# Change in volume per atom and distance to the site's neighbours of point defects in crystals that contain tellurium

What the table holds is the change in volume per atom and distance to the site's neighbours of 17 point defects in crystals that contain tellurium, and every value comes from an r2SCAN+rVV10 calculation run in VASP.

```
crystal	crystal structure	defect	change in volume (%)	mean distance to neighbours (Å)
W2TeSe2S	P3m1	8.33% Br	0.295	2.675
TiMoTe2S2	P-6m2	Sb-doped, cell of 24 atoms	5.369	2.648
NbMoTeSe3	P3m1	Sc-doped, cell of 24 atoms	1.466	2.748
GeSb2Te2S2	R3m	Sn-doped, cell of 28 atoms	1.952	2.999
Sc4GeTe7	P-3m1	I-doped, cell of 36 atoms	0.398	3.179
Ge2As2Te5	P-3m1	20% Bi	-2.363	2.947
WMo3Te7Se	P3m1	4.76% Sb	-0.513	2.770
W3MoTe4Se4	Pm	Cl-doped, cell of 24 atoms	-1.705	2.656
Ge2BiSbTe5	R3m	5% As	-1.915	2.579
VMo3Te6S2	Pmm2	16.7% Bi	0.414	2.891
ReMo3Te8	Pmm2	12.5% Sb	-2.703	2.739
ScGe2BiTe5	R3m	25% Al	-1.332	2.734
WMoTeSe3	Cm	Sb-doped, cell of 24 atoms	0.840	2.754
Cd2TeSe	P4/nmm	12.5% Ga	-1.019	2.955
Sb2Te2Se	Cm	12.5% Si	-2.644	2.863
GeBi4Te7	P-3m1	Si-doped, cell of 36 atoms	-1.644	2.989
GeBi3SbTe7	P3m1	14.3% As	-6.146	2.850
```

If we look down the change in volume per atom column, Sb-doped TiMoTe2S2 has the largest change in volume per atom, 5.369 %, while GeBi3SbTe7 with 14.3% As has the smallest change in volume per atom, −6.146 %. Sorting these crystals by distance to the site's neighbours tells us nothing clear about their change in volume per atom. Similar distance to the site's neighbours doesn't mean similar change in volume per atom, as Sb-doped TiMoTe2S2 (2.648 Å) and Cl-doped W3MoTe4Se4 (2.656 Å) show with a change in volume per atom of 5.369 % and −1.705 % respectively. Split the table into the 4 crystals that contain sulfur and the others, and the mean change in volume per atom is 2.007 % for the first group and −1.483 % for the second.